The table we put together listed the maximum atomic spin moment and defect formation energy of 19 aluminium vacancies in crystals that contain oxygen, all calculated with PBE in the unnamed code.

| crystal | crystal structure | defect | max. spin moment of an atom (μB) | defect formation energy (eV) |
|---|---|---|---|---|
| Be2Al3GaO8 | Pm | Al vacancy (site 1 of 3), cell of 41 atoms | 0.780 | 11.947 |
| TaNbAl2N4O2 | P1 | Al vacancy (site 1 of 2), cell of 29 atoms | 0.605 | 10.279 |
| TaAlN2O | Cc | Al vacancy, cell of 39 atoms | 0.555 | 10.420 |
| Al2GaInO6 | Cm | Al vacancy (6-fold site), cell of 29 atoms | 0.537 | 11.648 |
| MgAlInO4 | R3m | Al vacancy, cell of 27 atoms | 0.506 | 11.216 |
| AlInO3 | R3m | Al vacancy, cell of 34 atoms | 0.484 | 10.747 |
| AlGa3O6 | Cm | Al vacancy, cell of 39 atoms | 0.480 | 11.874 |
| AlGaGeO5 | Pc | Al vacancy (5-fold site), cell of 31 atoms | 0.469 | 12.396 |
| Al2O3 | Pbcn | Al vacancy, cell of 39 atoms | 0.398 | 3.866 |
| LuYAl2O6 | Imm2 | Al vacancy, cell of 39 atoms | 0.392 | 11.953 |
| Zn2Al3InO8 | Cm | Al vacancy (site 2 of 3), cell of 27 atoms | 0.385 | 10.820 |
| Al3InO6 | R3 | Al vacancy (site 1 of 3), cell of 39 atoms | 0.359 | 11.206 |
| ScAl2InO6 | R3 | Al vacancy (site 2 of 2), cell of 39 atoms | 0.356 | 11.695 |
| Sc2AlGaO6 | R3 | Al vacancy, cell of 39 atoms | 0.349 | 11.339 |
| Al3GaO6 | R3 | Al vacancy (site 3 of 3), cell of 69 atoms | 0.326 | 11.730 |
| TaNbAl2O8 | Pnc2 | Al vacancy (site 2 of 2), cell of 47 atoms | 0.323 | 11.465 |
| ZnAlInO4 | R3m | Al vacancy, cell of 48 atoms | 0.322 | 10.492 |
| YAlO3 | Pnma | Al vacancy, cell of 39 atoms | 0.309 | 11.752 |
| ScAl3O6 | R3 | Al vacancy (site 2 of 3), cell of 39 atoms | 0.301 | 11.251 |

Of all the crystals, the Al vacancy in Be2Al3GaO8 had the largest maximum atomic spin moment, 0.780 μB, and the Al vacancy in ScAl3O6 had the smallest maximum atomic spin moment, 0.301 μB. We looked for a link between defect formation energy and maximum atomic spin moment and, for these crystals, did not find a clear one. Among the 3 crystals that contain scandium, the average maximum atomic spin moment was 0.335 μB, against 0.452 μB among all the others. For the Al vacancy in Al2GaInO6 and the Al vacancy in TaNbAl2O8 the defect formation energy was practically the same (11.648 eV and 11.465 eV), while the maximum atomic spin moment was not, with 0.537 μB for the Al vacancy in Al2GaInO6 and 0.323 μB for the Al vacancy in TaNbAl2O8.

The defect energies were for neutral defects, with atoms exchanged with the pure elements.